Below are defect formation energy, maximum shift of a host atom and outward shift of the neighbours of 11 nickel vacancies, all computed with PET-OMat-S in UPET.

| crystal | crystal structure | defect | defect formation energy (eV) | max. shift of a host atom (Å) | mean outward shift of neighbours (Å) |
|---|---|---|---|---|---|
| NiAs2 | C2/c | Ni vacancy, cell of 29 atoms | 1.2 | 0.179 | -0.080 |
| Ni4SiGe3 | Pm | Ni vacancy (site 4 of 4), cell of 31 atoms | 1.2 | 0.195 | -0.043 |
| AlNiCu | P3m1 | Ni vacancy, cell of 26 atoms | 1.4 | 0.073 | -0.010 |
| NiS | NiAs type | Ni vacancy, cell of 35 atoms | -0.5 | 0.162 | -0.032 |
| HfAlNi | P-62m | Ni vacancy (9-fold site), cell of 26 atoms | 2.3 | 0.056 | -0.006 |
| TiNiGe | Pnma | Ni vacancy, cell of 23 atoms | 1.4 | 0.184 | -0.028 |
| NiSe2 | Pa-3 | Ni vacancy, cell of 23 atoms | 0.8 | 0.072 | 0.063 |
| Fe3CoNi3Pt5 | P2/m | Ni vacancy (next to 1 Co, 4 Fe and 7 Pt), cell of 23 atoms | 1.5 | 0.035 | -0.014 |
| Ni2Si | Pnma | Ni vacancy (site 1 of 2), cell of 23 atoms | 0.5 | 0.066 | -0.023 |
| CoNiSi4 | C2/m | Ni vacancy, cell of 35 atoms | 2.5 | 0.151 | -0.105 |
| Al2NiRu | P4/mmm | Ni vacancy, cell of 31 atoms | 1.4 | 0.050 | 0.006 |

Crystals with a larger maximum shift of a host atom mostly have a smaller outward shift of the neighbours. Compare the Ni vacancy in NiSe2 with the Ni vacancy in Fe3CoNi3Pt5. With 0.072 Å, the Ni vacancy in NiSe2 has the larger maximum shift of a host atom (against 0.035 Å), yet its outward shift of the neighbours of 0.063 Å is larger than the -0.014 Å of the Ni vacancy in Fe3CoNi3Pt5.

Mean maximum shift of a host atom: 0.060 Å for the 3 crystals that contain aluminium, 0.131 Å for the rest. Maximum shift of a host atom ranges from 0.035 Å for the Ni vacancy in Fe3CoNi3Pt5 to 0.195 Å for the Ni vacancy in Ni4SiGe3. The maximum shift of a host atom of the Ni vacancy in AlNiCu (0.073 Å) is close to that of the Ni vacancy in NiSe2 (0.072 Å). Their outward shifts of the neighbours, -0.010 Å and 0.063 Å, are not.

Neutral defects only. The energies assume atoms are exchanged with the pure elements.